Crystals of two elements, with volume per atom and density

We calculated the volume per atom and density of 9 crystals of two elements with PBEsol+D3, using Quantum ESPRESSO 7.5. The table collects the results. The mean atomic mass is not a calculated result. It follows from the formula.

| crystal | structure | volume per atom (Å³) | mean atomic mass (u) | density (g/cm³) |
|---|---|---|---|---|
| PtTe | R-3m | 21.59 | 161.3 | 12.4 |
| AgAu | WC type | 16.43 | 152.4 | 15.4 |
| TaRu | P4/mmm | 15.24 | 141.0 | 15.4 |
| SnTe | rock salt | 30.37 | 123.2 | 6.7 |
| HfC | rock salt | 12.11 | 95.3 | 13.1 |
| MnNi3 | Cu3Au type | 10.46 | 57.8 | 9.2 |
| FeO | rock salt | 9.51 | 35.9 | 6.3 |
| LiF | rock salt | 7.80 | 13.0 | 2.8 |
| BN | zinc blende | 5.85 | 12.4 | 3.5 |

Crystals with a larger volume per atom mostly have a higher mean atomic mass too. Compare SnTe and AgAu. The volume per atom of SnTe is larger, 30.37 Å³ against 16.43 Å³, but its mean atomic mass is lower: 123.2 u against 152.4 u. The volume per atom ranges from 5.85 Å³ for BN up to 30.37 Å³ for SnTe.